Results for bismuth-doped crystals: maximum gap near the Fermi level and distance to the site's neighbours

For 11 bismuth-doped crystals, the maximum gap near the Fermi level and distance to the site's neighbours were calculated with PBE+D3(BJ) using VASP. The results are given in the table below.

```
crystal,crystal structure,defect,max. gap near the Fermi level (eV),mean distance to neighbours (Å)
SbSI,Pnma,"Bi-doped, cell of 24 atoms",1.53,2.7392
ZrHfS4,C2/m,"Bi-doped, cell of 36 atoms",0.83,2.7533
ZrPtS4,P3m1,"Bi-doped, cell of 24 atoms",0.70,2.7018
W3MoTe4Se4,Pmm2,"Bi-doped, cell of 24 atoms",0.56,2.8712
WMoTe2Se2,P3m1,"Bi-doped, cell of 24 atoms",0.35,2.8697
SnSe2,CdI2 type,"Bi-doped, cell of 27 atoms",0.34,2.8506
Ga2TeSe,R3m,"Bi-doped, −1% biaxial strain in the (0001) plane, cell of 28 atoms",0.32,2.6933
Sn3Se4S2,P3m1,"Bi-doped, cell of 36 atoms",0.32,2.7863
WMoTe2S2,P3m1,"Bi-doped, cell of 24 atoms",0.32,2.8648
ZrTiS4,P-3m1,"Bi-doped, cell of 24 atoms",0.24,2.6716
ZrHf2Se6,P-3m1,"Bi-doped, cell of 36 atoms",0.21,2.8305
```

The data gave no indication that the distance to the site's neighbours and the maximum gap near the Fermi level were related. The largest maximum gap near the Fermi level in the set belonged to Bi-doped SbSI, at 1.53 eV, while Bi-doped ZrHf2Se6 had the smallest maximum gap near the Fermi level, at 0.21 eV.